## Crystals of space group Pmm2, calculated formation energy and minimum direct gap

The table lists the formation energy and minimum direct gap of 11 crystals of space group Pmm2, calculated with LDA in GPAW. The mean atomic mass is not a calculated result. It follows from the formula.

```
crystal	formation energy (eV/atom)	minimum direct gap (eV)	mean atomic mass (u)
Mg2TiSnO6	-2.54	2.414	31
SrZr2PbO6	-3.23	3.505	57
Be2Cd2SeS3	-0.79	1.371	52
Zr3HfO8	-3.87	4.166	48
Ba2ZrTiO6	-3.57	2.632	51
AlGaSbAs	-0.24	0.327	73
Zr3TiO8	-3.70	2.849	37
Zr2TiSiO8	-3.29	2.310	32
Zr3SiO8	-3.47	3.029	36
Ba2HfTiO6	-3.59	2.521	60
ZrSnPb2O6	-2.26	2.497	72
```

Formation energy and minimum direct gap mostly run opposite: a higher formation energy usually means a smaller minimum direct gap. An exception: the formation energy of SrZr2PbO6 is higher than that of Ba2HfTiO6 (−3.23 eV/atom against −3.59 eV/atom), but its minimum direct gap is larger (3.505 eV against 2.521 eV). The 7 crystals that contain zirconium have a mean formation energy of −3.34 eV/atom, the others one of −1.79 eV/atom. AlGaSbAs has the highest formation energy in the table, −0.24 eV/atom, and Zr3HfO8 the lowest, −3.87 eV/atom.

Some of these crystals exist only on paper, and calculations of this kind do not show which of them can be made.